## Computed mean nearest-neighbour distance and density of crystals that contain barium

This page collects 16 crystals that contain barium together with their mean nearest-neighbour distance and density, which we calculated with PBEsol using the unnamed plane-wave code. The mean atomic mass in the table was not calculated but simply worked out from each formula.

```
crystal,mean nearest-neighbour distance (Å),mean atomic mass (u),density (g/cm³)
Ba2AlSbO6 (P4/mmm),2.126,52,6.8
BaCuGe3 (Fmm2),2.672,84,6.8
Ba2InSbO6 (P4/mmm),2.182,61,7.0
BaHfIn2O6 (P4/mmm),2.195,64,7.9
BaSb (P-6m2),3.245,130,5.2
BaZrSe3 (cubic perovskite),2.816,93,5.5
Ba2CaTi3O9 (P4/mmm),2.110,40,5.5
Ba2CaNb3O9 (Cmmm),2.181,49,6.2
Ba2SbPO6 (Fm-3m),2.026,52,6.7
BaC2 (C2/m),1.812,54,4.0
Ba2ZrGeO6 (Fm-3m),2.133,53,6.8
Ba2ScBiO6 (R-3),2.230,62,7.1
BaSrHf2O6 (P4/mmm),2.229,68,8.0
BaZr3 (Fm-3m),3.189,103,6.8
Ba3SiO5 (I4/mcm),2.109,58,5.9
BaGa4 (I4/mmm),2.775,83,6.4
```

Looking at the mean nearest-neighbour distance, the values span from 1.812 Å for BaC2 to 3.245 Å for BaSb. Sorting the table by mean atomic mass shows the mean nearest-neighbour distance mostly rising with it, so crystals with a higher mean atomic mass usually have a larger mean nearest-neighbour distance. One exception to this is BaC2, which has a higher mean atomic mass than Ba2CaNb3O9 (54 u against 49 u), yet its mean nearest-neighbour distance of 1.812 Å is smaller than the 2.181 Å of Ba2CaNb3O9.